Computed mean nearest-neighbour distance and surface energy for films with (11-20) faces

We calculated the mean nearest-neighbour distance and surface energy of 12 films with (11-20) faces. The method was PET-OMAD-S. The calculations ran in UPET.

```
crystal           crystal structure   film  mean nearest-neighbour distance (Å)  surface energy (J/m²)
MgCdTe2(11-20)                  R3m  6.9 Å                               2.7525                    0.3
SrIn2As2(11-20)            P6_3/mmc  6.5 Å                               2.6871                    0.7
AlInSbAs(11-20)                 R3m  3.9 Å                               2.5299                    0.3
Al3In2As5(11-20)                R3m  4.1 Å                               2.4548                    0.6
MgCdS2(11-20)                  P3m1  6.2 Å                               2.4175                    0.5
GaInP2(11-20)                  P3m1  8.1 Å                               2.3796                    0.6
Ga2AsP(11-20)                  P3m1  3.9 Å                               2.3338                    0.6
NbMo2CN2(11-20)                P3m1  7.3 Å                               2.0796                    2.7
HfTiC(11-20)                    R3m  6.3 Å                               2.0758                    2.7
InN(11-20)                 wurtzite  3.5 Å                               2.0530                    1.2
MgAlGaO4(11-20)                 R3m  7.9 Å                               1.8952                    1.0
Al3GaO6(11-20)                  R-3  7.3 Å                               1.8150                    1.7
```

Crystals with a higher surface energy mostly have a smaller mean nearest-neighbour distance. The tendency does not hold for SrIn2As2(11-20) and MgCdS2(11-20). The surface energy of SrIn2As2(11-20) is 0.7 J/m², that of MgCdS2(11-20) is 0.5 J/m². The mean nearest-neighbour distance of SrIn2As2(11-20) is 2.6871 Å, that of MgCdS2(11-20) is 2.4175 Å, so it is larger for SrIn2As2(11-20).